Here are 10 crystals that contain silver with their shear modulus and elastic constant C12, calculated with EAM using LAMMPS. Keep in mind that the mean atomic mass comes from the formula, not from the calculations.

\begin{tabular}{lrrrr}
\hline
crystal & structure & mean atomic mass (u) & shear modulus (GPa) & C12 (GPa) \\
\hline
Ag5W3 & Im-3m & 136 & 71 & 192 \\
Co10NiAg & P3m1 & 63 & 58 & 144 \\
Ag2Au7 & P-31m & 177 & 31 & 132 \\
CoCu2Ag & I4/mmm & 73 & 28 & 116 \\
CoAg3 & Cu3Au type & 96 & 47 & 108 \\
CoAg3 & R-3m & 96 & 42 & 93 \\
Al5Ag3 & P4/mmm & 57 & 29 & 90 \\
NiAg & P4/mmm & 83 & 38 & 80 \\
Al7Ag & P-6m2 & 37 & 26 & 77 \\
Al5Ag2 & R-3m & 50 & 28 & 69 \\
\hline
\end{tabular}

Looking at elastic constant C12, Ag5W3 comes out highest at 192 GPa and Al5Ag2 lowest at 69 GPa. Where the shear modulus is higher, the elastic constant C12 tends to be higher too.

Compare NiAg with CoCu2Ag. The shear modulus of NiAg is higher (38 GPa against 28 GPa), and still its elastic constant C12 of 80 GPa is lower than that of CoCu2Ag, which is 116 GPa. Another case is CoAg3 (Cu3Au type), which has a higher shear modulus than Ag2Au7 (47 GPa vs. 31 GPa) and still ends up with a lower elastic constant C12: 108 GPa, compared with 132 GPa for Ag2Au7. A mean elastic constant C12 of 79 GPa holds for the 3 crystals that contain aluminium, compared with 124 GPa for the others.